### Crystals of space group Cmcm that contain germanium: maximum atomic spin moment and formation energy

Below are the calculated maximum atomic spin moment and formation energy of 9 crystals of space group Cmcm that contain germanium. The calculations used PBE as implemented in VASP.

| crystal | max. spin moment of an atom (μB) | formation energy (eV/atom) |
|---|---|---|
| V2Al5Ge5 | 0.00 | -0.149 |
| Ba2Co4Ge5 | 0.00 | -0.390 |
| La3Ni2Ge3 | 0.00 | -0.725 |
| Sc3Co2Ge3 | 0.00 | -0.737 |
| Co8GeP5 | 0.04 | -0.425 |
| Ga3Co5SiGe | 0.24 | -0.263 |
| Zr3Co2Ge3 | 0.29 | -0.714 |
| Cr2Co5Ge5 | 0.59 | 0.016 |
| Ba2MnIr4Ge4 | 4.03 | -0.488 |

Knowing the maximum atomic spin moment of a crystal in this set says little about its formation energy. Among the 6 crystals that contain cobalt, the maximum atomic spin moment averages 0.19 μB. For the remaining crystals, the average is 1.34 μB.